The following values of substitution energy, change in volume per atom and distance to the site's neighbours were computed for 19 point defects in crystals that contain oxygen. All calculations were performed with PET-OMat-S+D3(BJ) in UPET.

```
crystal    crystal structure                                                              defect  substitution energy (eV)  change in volume (%)  mean distance to neighbours (Å)
TiSnPb2O6               P4mm                                          Sc-doped, cell of 40 atoms                    -4.079                  0.33                            2.114
MgZn3O4                 P3m1  Al-doped, −2% biaxial strain in the (0001) plane, cell of 32 atoms                    -2.670                  0.34                            1.803
Si3GeO8                 Cmmm                                          Al-doped, cell of 48 atoms                    -2.543                  0.04                            1.879
Zn2PHO5                  P-1                                          Al-doped, cell of 36 atoms                    -2.499                 -1.62                            1.883
ScTaPb2O6               Amm2                                          Al-doped, cell of 30 atoms                    -0.517                 -0.21                            1.810
Ta2O5                   Pbam                                          Zr-doped, cell of 28 atoms                     0.577                  1.90                            2.032
MgGaInO4                 R3m                                          Sn-doped, cell of 28 atoms                     0.768                  1.05                            2.156
ZrHf3O8                P-42m                                           Y-doped, cell of 48 atoms                     1.004                  1.43                            2.223
Al3InO6                   R3                                          Zn-doped, cell of 40 atoms                     1.115                 -0.71                            2.177
SiGeSn2O8               Pmmm                                          In-doped, cell of 48 atoms                     1.722                  0.67                            2.122
ZrO2                P4_2/nmc                                           Y-doped, cell of 24 atoms                     2.071                  1.76                            2.280
InAgO2                  R-3m                                          Cd-doped, cell of 28 atoms                     2.213                  0.44                            2.299
ScZnInO4                 R3m                                          Au-doped, cell of 28 atoms                     4.320                  2.01                            2.252
MgZnGeO4                Imma                                          Au-doped, cell of 28 atoms                     4.841                  3.28                            2.268
LiTaO3                   R3c                                          Hg-doped, cell of 40 atoms                     5.238                  3.50                            2.445
MgAlInO4                 R3m                                          Pb-doped, cell of 28 atoms                     6.797                  6.13                            2.196
Sc2AlGaO6                 R3                                          Pb-doped, cell of 40 atoms                     6.950                  5.44                            2.240
TaNO                  P2_1/c                                          Ge-doped, cell of 24 atoms                     7.128                  5.87                            2.310
HfTiO4                 F-43m                                          Ag-doped, cell of 24 atoms                    13.850                  1.39                            2.018
```

The highest substitution energy in the table is found for Ag-doped HfTiO4, at 13.850 eV, and the lowest substitution energy for Sc-doped TiSnPb2O6, at -4.079 eV. The substitution energy and the change in volume per atom are seen to rise together in most cases, so that crystals with a higher substitution energy tend to show a larger change in volume per atom. The trend does not hold for Cd-doped InAgO2 and Zr-doped Ta2O5: although Cd-doped InAgO2 has the higher substitution energy of the two (2.213 eV against 0.577 eV), its change in volume per atom of 0.44 % is smaller than the 1.90 % of Zr-doped Ta2O5. A further exception is given by Ag-doped HfTiO4 and Au-doped MgZnGeO4: Ag-doped HfTiO4 has the higher substitution energy (13.850 eV against 4.841 eV), yet its change in volume per atom of 1.39 % is smaller than the 3.28 % found for Au-doped MgZnGeO4.

The defects are neutral, and their energies are given for atoms exchanged with the pure elements.